### Net spin moments per atom for a set of crystals of space group Pmm2

Below are 9 crystals of space group Pmm2 with their net spin moments per atom. The values come from PW91 calculations run in FLEUR MaX-R8.1. Relaxation of the structures was done earlier, using PBE. Unlike the other columns, the mean atomic mass needs no calculation. The formula fixes it. Such calculations leave open whether every one of these crystals can be made. Some of them exist only on paper.

| crystal | mean atomic mass (u) | net moment per atom (μB) |
|---|---|---|
| MnCoPd3Pt3 | 127 | 0.96 |
| CoNi3PdPt3 | 116 | 0.68 |
| FeCoNi3Pt3 | 110 | 1.03 |
| MnCoNi3Pt3 | 109 | 1.09 |
| Fe3Pd5 | 87 | 1.31 |
| MnFe3CoPd3 | 75 | 1.88 |
| Fe3Cu5 | 61 | 0.99 |
| MnFe2CoNi8 | 58 | 1.30 |
| Fe3Co5 | 58 | 1.96 |

The net spin moment per atom ranges from 0.68 μB for CoNi3PdPt3 to 1.96 μB for Fe3Co5. Crystals with a higher mean atomic mass tend to have a smaller net spin moment per atom.

Compare MnCoNi3Pt3 with Fe3Cu5. With 109 u against 61 u, MnCoNi3Pt3 has the higher mean atomic mass. Its net spin moment per atom, however, is larger, at 1.09 μB against 0.99 μB. The 4 crystals that contain platinum have a mean net spin moment per atom of 0.94 μB. For the others, the mean is 1.49 μB.